## Calculated values of formation energies across crystals of space group Fmm2

Using PBE+U as implemented in VASP, we computed the formation energies of 15 crystals of space group Fmm2. The table below summarizes these values. No calculation is needed for the mean atomic mass, which follows from the formula of each crystal.

| crystal | mean atomic mass (u) | formation energy (eV/atom) |
|---|---|---|
| Ca2Ta3Ni2O10 | 52.96 | -2.75 |
| Sr2VFeO5 | 40.22 | -2.63 |
| Sr4Mn2TlO9 | 50.55 | -2.48 |
| Sr2CaMn3O9 | 34.94 | -2.46 |
| Ca4Cr7O16 | 28.90 | -2.33 |
| Sr4Fe6WO16 | 41.68 | -2.26 |
| Sr2NiSn3O9 | 48.94 | -2.24 |
| Sr4Fe6TeO16 | 39.60 | -2.13 |
| Li3VO3 | 17.11 | -2.12 |
| Sr4Fe6SeO16 | 37.80 | -2.11 |
| Ca4Co6O13 | 31.39 | -1.94 |
| Ba4Co6SeO16 | 45.85 | -1.94 |
| Sr4Ni6TeO16 | 40.23 | -1.64 |
| Cd4Co6MoO16 | 42.78 | -1.37 |
| Co6Cu4SO12 | 36.17 | -0.95 |

The data give no clear sign that the formation energy depends on the mean atomic mass in this set. Sr2VFeO5 and Sr4Ni6TeO16 have nearly the same mean atomic mass (40.22 u and 40.23 u), but their formation energy differs clearly, at -2.63 eV/atom and -1.64 eV/atom. Averaged over the 4 crystals that contain cobalt, the formation energy is -1.55 eV/atom, compared with -2.29 eV/atom for the remaining ones. Of all the entries, Co6Cu4SO12 reaches the highest formation energy, -0.95 eV/atom, whereas Ca2Ta3Ni2O10 shows the lowest, -2.75 eV/atom.